# Computed volume per atom, formation energy and minimum direct gap, crystals that contain calcium

For 6 crystals that contain calcium, volume per atom, formation energy and minimum direct gap were calculated with AM05, using VASP 6.6.1. The results are collected below. Mean atomic mass follows from the formula alone and is not a result of the calculations.

| crystal | volume per atom (Å³) | mean atomic mass (u) | formation energy (eV/atom) | minimum direct gap (eV) |
|---|---|---|---|---|
| CaSnN2 (R-3m) | 19.043 | 46.70 | 0.1189 | 0.97 |
| CaMgPI (R3m) | 26.379 | 55.56 | −1.1070 | 2.34 |
| CaSiAs2 (I-42d) | 23.580 | 54.50 | −0.5532 | 1.24 |
| CaCN2 (R-3m) | 14.469 | 20.03 | −0.8996 | 4.35 |
| CaZnPI (R3m) | 27.744 | 65.83 | −0.9153 | 1.86 |
| CaGeN2 (R-3m) | 17.637 | 35.18 | −0.1262 | 1.69 |

CaCN2 has the largest minimum direct gap in the table (4.35 eV), and CaSnN2 has the smallest minimum direct gap (0.97 eV). For most crystals, the higher the formation energy, the smaller the minimum direct gap. CaCN2 and CaMgPI go against this. CaCN2 has the higher formation energy (−0.8996 eV/atom against −1.1070 eV/atom), yet its minimum direct gap, 4.35 eV, is larger than that of CaMgPI, 2.34 eV. With formation energies of −0.8996 eV/atom and −0.9153 eV/atom, CaCN2 and CaZnPI are close in formation energy. Their minimum direct gaps, 4.35 eV and 1.86 eV, differ clearly.